For 9 crystals of space group P2/m that contain iodine, the lattice parameter b and lattice parameter a were calculated with MACE-MPA-0+D3(BJ), using MACE 0.3.16, and the results are collected in the following table.

| crystal | b (Å) | a (Å) |
|---|---|---|
| InAgI4 | 4.2015 | 6.6264 |
| CdPbI4 | 4.3620 | 6.8007 |
| CuSbI4 | 4.1078 | 6.8318 |
| GaCuI4 | 3.9315 | 6.6368 |
| LiInI2Br2 | 4.0609 | 6.5226 |
| MgZnI4 | 4.0741 | 6.7336 |
| InCuI2Br2 | 4.1147 | 6.4062 |
| MnPbI2Cl2 | 4.0107 | 6.5312 |
| InAgI2Br2 | 4.1402 | 6.4550 |

Knowing the lattice parameter b of a crystal in this table does not allow a reliable estimate of its lattice parameter a.